The table below lists the lattice parameter a and minimum direct gap of 16 crystals with the zinc-blende structure, calculated with rSCAN in VASP. The mean atomic mass column needs no calculation of the crystal. The formula fixes it.

```
crystal  mean atomic mass (u)  a (Å)  minimum direct gap (eV)
BeO                        13  3.791                      8.6
SiC                        20  4.349                      5.1
MgO                        20  4.549                      4.4
ZnO                        41  4.558                      1.1
BeS                        21  4.859                      6.2
BeSe                       44  5.156                      5.0
ZnS                        49  5.384                      2.7
BeTe                       68  5.657                      4.0
GaAs                       72  5.664                      0.9
ZnSe                       72  5.665                      1.8
TiGe                       60  5.825                      0.5
InP                        73  5.899                      1.0
MgSe                       52  5.935                      3.3
SiSn                       73  6.027                      1.0
AlSb                       74  6.183                      2.0
MgTe                       76  6.463                      3.0
```

There is a clear tendency in the table. Crystals whose mean atomic mass is higher usually have a lattice parameter a that is larger. MgSe and GaAs break the rule: GaAs has a higher mean atomic mass (72 u against 52 u) and still a smaller lattice parameter a (5.664 Å against 5.935 Å). A series in which one element moves down its group shows the lattice parameter a increasing at every step: ZnO 4.558 Å, ZnS 5.384 Å, ZnSe 5.665 Å.